Here we look at 15 crystals that contain tin. For each one, the transverse speed of sound and Young's modulus were computed with PET-MAD-S 1.6, using UPET, and the results are collected in the table.

```
crystal      structure  transverse speed of sound (km/s)  Young's modulus (GPa)
SnO2            rutile                              3.78                 254.12
Hf2SiSn         P2_1/m                              2.39                 154.97
Cu4AuSn          F-43m                              1.81                  98.87
Si4Ge7Sn3          R3m                              2.73                  89.62
Si3Ge4Sn3          R3m                              2.60                  81.93
Sn2Pb3Se3S2       R-3m                              1.88                  63.57
MgIn2SnAs4          P1                              2.15                  60.05
Sn6Te3Se2S        C2/m                              1.94                  58.32
HgSnTeSe        P4/mmm                              1.66                  57.04
Ca4SnBi           P4mm                              2.27                  50.79
BaPtSn           P2_13                              1.43                  46.09
Sn2Sb2Te5          P-1                              1.75                  44.13
Sn4Te3SeS4         R3m                              1.78                  43.19
SrSn2           P4_332                              0.99                  14.62
K2SnI6           Fm-3m                              1.08                  12.73
```

A crystal with a higher Young's modulus will, more often than not, also have a higher transverse speed of sound. Not every pair follows this rule. Cu4AuSn has a higher Young's modulus than Ca4SnBi (98.87 GPa against 50.79 GPa), yet its transverse speed of sound is lower: 1.81 km/s against 2.27 km/s. Scanning the transverse speed of sound column, you will find the largest value for SnO2, at 3.78 km/s, and the smallest for SrSn2, at 0.99 km/s.